Using GPAW with PBE0@PBE, I calculated the band gap and ionisation energy of 20 films with (11-20) faces, and these are the values. The geometries used here had been relaxed with PBEsol in advance.

| crystal | crystal structure | film | band gap (eV) | ionisation energy (eV) |
|---|---|---|---|---|
| K4ZnAs2(11-20) | R-3m | 11.4 Å | 1.77 | 3.6 |
| GeTe(11-20) | R3m | 10.4 Å | 1.36 | 5.2 |
| Al3In2B5N10(11-20) | – | 7 Å, In at the surface | 2.47 | 5.3 |
| AlSb(11-20) | wurtzite | 10.9 Å | 2.24 | 5.6 |
| NaBiTe2(11-20) | R3m | 10.5 Å | 2.15 | 5.7 |
| In2AsP(11-20) | R3m | 6.3 Å | 1.67 | 5.7 |
| AgAuI2(11-20) | R3m | 4.6 Å | 3.26 | 5.9 |
| Be2CdHgS4(11-20) | P3m1 | 9.3 Å | 3.27 | 6.6 |
| GaAl3N4(11-20) | P3m1 | 4.7 Å | 3.77 | 6.7 |
| GaAlN2(11-20) | P3m1 | 4.7 Å | 3.57 | 6.7 |
| AlP(11-20) | wurtzite | 3.9 Å | 3.71 | 6.9 |
| LiGaS2(11-20) | P3m1 | 15.2 Å | 3.21 | 6.9 |
| Li2Ga2SeS3(11-20) | – | 8 Å, Se at the surface | 3.77 | 7.1 |
| ZnSe(11-20) | wurtzite | 4.0 Å | 4.49 | 7.1 |
| RbKCl2(11-20) | R-3m | 9.0 Å | 6.35 | 7.2 |
| GaInS3(11-20) | R3c | 6.4 Å | 2.79 | 7.2 |
| MgZnO2(11-20) | P3m1 | 6.5 Å | 4.76 | 7.7 |
| LiNbO3(11-20) | R3c | 10.3 Å | 5.75 | 8.5 |
| Al2O3(11-20) | R-3c | 9.6 Å | 5.80 | 8.7 |
| BeO(11-20) | wurtzite | 5.4 Å | 8.23 | 9.1 |

The highest ionisation energy I found is that of BeO(11-20) (9.1 eV). The lowest ionisation energy is that of K4ZnAs2(11-20) (3.6 eV). As a tendency, I see a higher ionisation energy in the crystals whose band gap is larger. One exception is GaAl3N4(11-20): its band gap is larger than that of GaInS3(11-20) (3.77 eV against 2.79 eV), yet its ionisation energy is lower (6.7 eV against 7.2 eV). Split by whether they contain oxygen, the crystals give mean ionisation energies of 8.5 eV (the 4 that do) and 6.2 eV (the rest).